For this table I ran UPET with PET-OMat-S on 6 crystals of space group P3m1 that contain germanium and took their formation energy, Debye temperature and elastic constant C13 from the output.

| crystal | formation energy (eV/atom) | elastic Debye temperature (K) | C13 (GPa) |
|---|---|---|---|
| Si5Ge7 | 0.021 | 416.66 | 27 |
| Si3Ge2PbC2 | 0.596 | 392.52 | 44 |
| CoNi3SiGe | -0.340 | 390.19 | 105 |
| Ni5Ru3Si2Ge2 | -0.294 | 355.49 | 141 |
| Co6Ni2SiGe3 | -0.204 | 316.29 | 99 |
| Ge2Sn3Pb | 0.158 | 172.01 | 23 |

- The spread in elastic constant C13 is set by Ni5Ru3Si2Ge2, at 141 GPa, and Ge2Sn3Pb, at 23 GPa.
- Where the elastic constant C13 is higher, the formation energy is mostly lower.
- Compare Si3Ge2PbC2 with Si5Ge7. The elastic constant C13 of Si3Ge2PbC2 is 44 GPa, that of Si5Ge7 27 GPa, but the formation energy of Si3Ge2PbC2, 0.596 eV/atom, is higher than that of Si5Ge7, 0.021 eV/atom.
- Split by whether they contain nickel, the crystals give mean elastic constants C13 of 115 GPa (those 3) and 31 GPa (the rest).